# Calculated net spin moments per atom of crystals that contain oxygen

Calculations with r2SCAN, run in VASP 6.6.1, provide the net spin moments per atom of the 16 crystals that contain oxygen listed below. Before the calculations, the structures were relaxed with PBE+U. The column for mean atomic mass follows from the formula of each crystal and does not depend on the calculations.

```
crystal             net moment per atom (μB)  mean atomic mass (u)
SrV4Au3O12 (P-1)                       0.045                    54
Li3MnCo3O8 (R-3m)                      0.200                    25
SrMn2Cr2O8 (C2/m)                      0.922                    33
Nb2ZnNi3O9 (P3c1)                      0.000                    38
Ba3Mn2RuO9 (Cm)                        0.133                    51
Mn4B6O15 (P1)                          0.000                    21
VZn2BiO6 (P-1)                         0.000                    49
Ba2Sc2NiO6 (I4mm)                      0.177                    47
La5NiSb3O16 (P-1)                      0.080                    55
Fe2As3O10 (P2_1/m)                     0.000                    33
V2FeCuO6 (R3)                          0.676                    32
Co2AgAsO4 (Pmn2_1)                     0.000                    46
K6Cr2O7 (P2_1/c)                       0.000                    30
RbNa2MnO3 (Pnma)                       0.571                    33
NaTi6Cr2O13 (R-3)                      0.000                    28
NaYMn3O8 (P3m1)                        0.692                    31
```

Knowing the mean atomic mass of a crystal in the table gives little indication of its net spin moment per atom. Averaged over the 6 crystals that contain manganese, the net spin moment per atom is 0.420 μB. For the remaining crystals the average is 0.098 μB.